### Table: band gaps for crystals that contain oxygen

In this table you will find 16 crystals that contain oxygen. I computed their band gaps with r2SCAN+rVV10, running VASP. Before these calculations, the structures had been relaxed with another method, namely PBEsol. The column with the mean atomic mass needs no calculation, since the formula already fixes it.

| crystal | structure | band gap (eV) | mean atomic mass (u) |
|---|---|---|---|
| TiO2 | Pbcn | 3.0 | 26.62 |
| VCrO4 | Cmcm | 1.3 | 27.82 |
| MgCoO2 | P3m1 | 1.0 | 28.81 |
| AlCuO2 | P4mm | 0.0 | 30.63 |
| V3MoO8 | P2/m | 0.0 | 31.40 |
| ScNbO4 | P-4m2 | 2.3 | 33.64 |
| SrCaTiRuO6 | Pmmm | 0.0 | 37.26 |
| CaTi2PbO6 | Pmm2 | 2.8 | 43.90 |
| TaAlO4 | C2/m | 4.6 | 45.32 |
| Sr2HfRuO6 | P4/mmm | 0.0 | 55.08 |
| Ba3SrNb2O9 | P-3m1 | 3.4 | 55.29 |
| La2LuYO6 | P3m1 | 4.5 | 63.77 |
| TiNbPb2O6 | P4/mmm | 0.0 | 65.12 |
| HfO2 | Pca2_1 | 4.9 | 70.16 |
| CoPtO2 | R-3m | 0.0 | 71.50 |
| CsAgO | I4/mmm | 1.8 | 85.59 |

A plot of mean atomic mass against band gap for these crystals would show no clear trend.